## Substitution energy, distance to the site's neighbours and change in volume per atom of arsenic-doped crystals

Using LDA as implemented in VASP, we computed the substitution energy, distance to the site's neighbours and change in volume per atom of 19 arsenic-doped crystals, and the table shows them side by side.

```
crystal	crystal structure	defect	substitution energy (eV)	mean distance to neighbours (Å)	change in volume (%)
Zn5CdTe3S3	P3m1	As-doped, cell of 36 atoms	0.46	2.38	-2.1
La2Sb	I4/mmm	As-doped, cell of 30 atoms	-0.22	3.21	-1.3
AgAu2Sn	P-6m2	As-doped, cell of 32 atoms	0.62	2.64	-1.1
WS2	P6_3/mmc	As-doped, +3% biaxial strain in the (0001) plane, cell of 24 atoms	1.93	2.53	-0.8
Sn2SeS3	P3m1	As-doped, cell of 24 atoms	1.49	2.71	-0.4
Si5Sn3	R3m	As-doped, +1.6% biaxial strain in the (0001) plane, cell of 32 atoms	0.11	2.54	-0.2
SiGe	P-3m1	As-doped, cell of 32 atoms	0.46	2.43	0.1
Si2GeSn	P3m1	As-doped, cell of 32 atoms	0.12	2.56	0.1
Mg6SeS5	P3m1	As-doped, cell of 48 atoms	2.83	2.55	0.1
Si3Ge5	P3m1	As-doped, cell of 32 atoms	0.44	2.46	0.4
Ta2Si	I4/mcm	As-doped, cell of 24 atoms	0.82	2.62	0.5
ZrHf2TiSi8	Pm	As-doped, cell of 24 atoms	0.42	2.68	0.6
CeOs4P12	Im-3	As-doped, cell of 34 atoms	0.60	2.40	0.7
WSi2	I4/mmm	As-doped, cell of 27 atoms	1.27	2.64	0.9
W2Si3Ge	I4_1md	As-doped, cell of 24 atoms	1.04	2.67	1.0
ZnS	R3m	As-doped, cell of 24 atoms	2.63	2.36	1.1
MoSiC2	P3m1	As-doped, cell of 32 atoms	0.69	2.41	2.9
HfSiC2	R3m	As-doped, cell of 28 atoms	-0.49	2.50	3.7
SrCaO2	R-3m	As-doped, cell of 28 atoms	7.71	2.74	5.8
```

As far as this table goes, change in volume per atom and distance to the site's neighbours appear unrelated. No other crystal in the table reaches the distance to the site's neighbours of As-doped La2Sb, 3.21 Å, and none falls below that of As-doped ZnS, 2.36 Å.

The defects are neutral, and their energies refer to atoms exchanged with the pure elements.